Maximum gap near the Fermi level and defect formation energy of point defects in crystals that contain germanium

This memo covers 11 point defects in crystals that contain germanium. Their maximum gap near the Fermi level and defect formation energy come from PBE calculations run in SIESTA and are given in the table that follows.

```
crystal	crystal structure	defect	max. gap near the Fermi level (eV)	defect formation energy (eV)
Si3Ge5	P-43m	Si-on-Ge antisite (next to 4 Ge), cell of 32 atoms	0.391	0.0
GeSb2Te4	–	Sb vacancy (site 1 of 2), sheet, cell of 27 atoms	0.563	1.0
Si5GeN8	I-4	Si-on-N antisite (next to 3 Si), cell of 28 atoms	1.960	7.3
Si7Ge3	Cm	Ge-on-Si antisite (site 4 of 7), cell of 30 atoms	0.675	0.0
Si2Ge	C2/m	H interstitial, cell of 37 atoms	0.299	1.4
SiGeSnN4	P2_1/m	Ge-on-Si antisite, cell of 28 atoms	1.555	2.5
Si3Ge3N8	C2	Si vacancy (site 1 of 2), cell of 27 atoms	1.860	9.5
TiPtGe	half-Heusler	Pt vacancy, cell of 23 atoms	0.614	3.0
Hf2SiGeO8	I-4	Si-on-Hf antisite (site 2 of 2), cell of 24 atoms	2.631	6.9
ZnGeN2	R-3m	Ge-on-Zn antisite, cell of 28 atoms	0.445	1.4
Ge2SiN4	I-42d	Li interstitial, cell of 29 atoms	2.065	2.7
```

In most rows, a larger maximum gap near the Fermi level is paired with a higher defect formation energy. Treat this as a tendency, not a rule. The Ge-on-Si antisite in Si7Ge3 and the H interstitial in Si2Ge go against this tendency. The maximum gap near the Fermi level of the Ge-on-Si antisite in Si7Ge3 (0.675 eV) is larger than that of the H interstitial in Si2Ge (0.299 eV), yet its defect formation energy (0.0 eV) is lower than the defect formation energy of the H interstitial in Si2Ge (1.4 eV). A second exception is the Ge-on-Si antisite in SiGeSnN4, which has a larger maximum gap near the Fermi level than the Pt vacancy in TiPtGe (1.555 eV against 0.614 eV), yet its defect formation energy is lower than that of the Pt vacancy in TiPtGe (2.5 eV against 3.0 eV). All defects here are neutral. Their energies refer to atoms exchanged with the pure elements.